**Calculated minimum direct gaps of crystals of space group C2**

The minimum direct gaps of 12 crystals of space group C2 were obtained from GLLB-SC calculations run in GPAW, and the results are tabulated here. The calculations used structures previously relaxed with PBE. The mean atomic mass in the table was not a result of the calculations but followed from the formula.

```json
[
  {"crystal": "SiO2", "minimum direct gap (eV)": 10.17, "mean atomic mass (u)": 20},
  {"crystal": "TiSi2O6", "minimum direct gap (eV)": 6.69, "mean atomic mass (u)": 22},
  {"crystal": "Si2SnO6", "minimum direct gap (eV)": 6.39, "mean atomic mass (u)": 30},
  {"crystal": "ZrSiO4", "minimum direct gap (eV)": 8.75, "mean atomic mass (u)": 31},
  {"crystal": "Ga6AsP5", "minimum direct gap (eV)": 2.28, "mean atomic mass (u)": 54},
  {"crystal": "Hf2GeO6", "minimum direct gap (eV)": 8.26, "mean atomic mass (u)": 58},
  {"crystal": "Ge4Se5S3", "minimum direct gap (eV)": 3.19, "mean atomic mass (u)": 65},
  {"crystal": "TeSe", "minimum direct gap (eV)": 0.94, "mean atomic mass (u)": 103},
  {"crystal": "HgCdSe2", "minimum direct gap (eV)": 1.01, "mean atomic mass (u)": 118},
  {"crystal": "GaTlTeSe", "minimum direct gap (eV)": 0.78, "mean atomic mass (u)": 120},
  {"crystal": "ZnHg2Te3", "minimum direct gap (eV)": 1.40, "mean atomic mass (u)": 142},
  {"crystal": "Pb6Te3Se2S", "minimum direct gap (eV)": 1.25, "mean atomic mass (u)": 151}
]
```

Crystals with a larger minimum direct gap mostly had a lower mean atomic mass. ZnHg2Te3 and TeSe went against this. With a minimum direct gap of 1.40 eV, ZnHg2Te3 exceeded TeSe, at 0.94 eV, yet the mean atomic mass of ZnHg2Te3 was 142 u and thus higher than the 103 u of TeSe. The largest minimum direct gap in the table, 10.17 eV, was found for SiO2. The smallest, 0.78 eV, was found for GaTlTeSe.